Defect formation energy and density of states near the Fermi level computed for point defects in crystals that contain arsenic

What follows is a table of defect formation energy and density of states near the Fermi level for 20 point defects in crystals that contain arsenic, computed with PBEsol in VASP 6.6.1.

| crystal | crystal structure | defect | defect formation energy (eV) | DOS within 0.4 eV of the Fermi level (states/eV per atom) |
|---|---|---|---|---|
| Ti2GaAs3 | P-6m2 | Ti-on-Ga antisite, cell of 24 atoms | -1.823 | 0.712 |
| La2Al2GaAs | Imm2 | As-on-Ga antisite, cell of 30 atoms | -0.181 | 0.387 |
| Re3As2S3 | P-62m | S-on-Re antisite, cell of 24 atoms | 0.590 | 0.569 |
| Ca2Al3As3 | P4mm | Al vacancy (10-fold site), cell of 31 atoms | 0.663 | 0.298 |
| SrNiAgAs2 | I-4m2 | As-on-Ag antisite, +2% biaxial strain in the (001) plane, cell of 25 atoms | 0.774 | 0.430 |
| AlInSbAs | R3m | Al vacancy, cell of 27 atoms | 0.952 | 0.410 |
| NiRhAs | P4/nmm | Rh vacancy, cell of 23 atoms | 0.956 | 0.347 |
| Zn3CrAs2Cl2 | Cmm2 | As-on-Zn antisite (site 1 of 2), cell of 32 atoms | 1.418 | 0.231 |
| KMnAs | P4/nmm | As-on-Mn antisite, cell of 24 atoms | 1.509 | 0.278 |
| LiCoAs | P4/nmm | As-on-Co antisite, cell of 24 atoms | 1.672 | 0.585 |
| Ta5As4 | I4/m | Ta vacancy (13-fold site), cell of 26 atoms | 1.955 | 0.460 |
| CaPd2As2 | I4/mmm | As-on-Pd antisite, cell of 25 atoms | 2.052 | 0.365 |
| Cu3AgAs4S4 | Pm | S vacancy (site 2 of 4), cell of 23 atoms | 2.124 | 0.091 |
| CaFe2As2 | I4/mmm | C interstitial, cell of 26 atoms | 2.338 | 0.658 |
| BaRh2AsP | I4mm | Ba vacancy, cell of 24 atoms | 2.523 | 0.529 |
| LaOs4As12 | Im-3 | Os-on-As antisite, cell of 34 atoms | 2.664 | 0.214 |
| ZrRuAs | P-62m | Ru-on-Zr antisite, cell of 27 atoms | 2.806 | 0.567 |
| Ti4As3 | I-43d | As vacancy, cell of 27 atoms | 2.973 | 0.742 |
| BaMn2As2 | I4/mmm | As vacancy, cell of 24 atoms | 3.358 | 0.510 |
| Ta2AsP | P-6m2 | Ta vacancy, cell of 35 atoms | 4.248 | 0.374 |

Knowing the defect formation energy of a crystal here tells you little about its density of states near the Fermi level. The As vacancy in Ti4As3 has the highest density of states near the Fermi level in the table, at 0.742 states/eV per atom. The lowest density of states near the Fermi level belongs to the S vacancy in Cu3AgAs4S4, at 0.091 states/eV per atom. The defects are neutral, and their energies refer to atoms exchanged with the pure elements.